Crystals of three elements: calculated effective hole mass, band gap and effective electron mass

Using PBEsol within VASP, we calculated the effective hole mass, band gap and effective electron mass of 10 crystals of three elements. The results are collected in the table.

```
crystal	structure	hole mass (mₑ)	band gap (eV)	electron mass (mₑ)
K2TeO3	P-3	2.1	3.45	1.155
LuAgS2	I4_1/amd	0.4	0.62	0.253
Si2SeS3	C2	1.1	2.64	0.481
Sc3InN4	I4/mmm	0.5	0.52	0.278
WSe3O12	R-3	2.2	1.00	0.486
ZnNi3O4	R-3m	1.4	0.68	1.161
AlGa7N8	Cm	0.5	2.13	0.188
ZrSi5N8	R-3m	0.6	1.49	0.471
AlIn3P4	P3m1	0.2	1.04	0.095
MgZn3O4	Pmc2_1	0.7	1.21	0.208
```

Of all entries, ZnNi3O4 shows the largest effective electron mass, 1.161 mₑ, whereas the effective electron mass of AlIn3P4, 0.095 mₑ, is the smallest. Crystals with a larger effective electron mass tend to have a larger effective hole mass. A counterexample is given by Sc3InN4 and MgZn3O4. With an effective electron mass of 0.278 mₑ, Sc3InN4 exceeds MgZn3O4 (0.208 mₑ) in this respect, but its effective hole mass, 0.5 mₑ, is smaller than the 0.7 mₑ found for MgZn3O4. With effective electron mass values of 0.481 mₑ and 0.486 mₑ, Si2SeS3 and WSe3O12 are nearly matched, yet their effective hole mass is 1.1 mₑ and 2.2 mₑ, respectively. Separating the 4 crystals that contain oxygen from the rest gives mean effective electron mass values of 0.753 mₑ and 0.294 mₑ, respectively.